Computed mean nearest-neighbour distance and density of crystals of two elements

The table holds calculated mean nearest-neighbour distance and density. It covers 11 crystals of two elements. The method is PBE, and the program is VASP. The mean atomic mass is not a result of the calculations. It follows from the formula.

```
crystal  structure  mean nearest-neighbour distance (Å)  density (g/cm³)  mean atomic mass (u)
Tl3Au        Pm-3n                                3.129           11.978                 202.5
InCd          R-3m                                3.251            7.454                 113.6
ScPd5        F-43m                                2.755            9.545                  96.2
Cu3Sn     P6_3/mmc                                2.650            8.763                  77.3
Ti3Mo4        C2/m                                2.680            7.838                  75.3
V2Se5       I4/mmm                                2.333            3.388                  71.0
ZrSi          Cmcm                                2.600            5.591                  59.7
CaSe     rock salt                                2.982            3.727                  59.5
Fe3Co         Cmmm                                2.453            8.175                  56.6
Nb5C6     P6_3/mcm                                2.211            6.742                  48.8
Ni2Si5      P4/mmm                                2.379            4.410                  36.8
```

The mean nearest-neighbour distance ranges from 2.211 Å for Nb5C6 to 3.251 Å for InCd. A larger mean nearest-neighbour distance tends to go with a higher mean atomic mass. CaSe and Cu3Sn run against this tendency. The mean nearest-neighbour distance of CaSe is larger, at 2.982 Å against 2.650 Å. Yet its mean atomic mass is lower, at 59.5 u against 77.3 u. Fe3Co and V2Se5 likewise break the pattern. The mean nearest-neighbour distance is larger for Fe3Co (2.453 Å) than for V2Se5 (2.333 Å). The mean atomic mass of Fe3Co (56.6 u) is still lower than that of V2Se5 (71.0 u).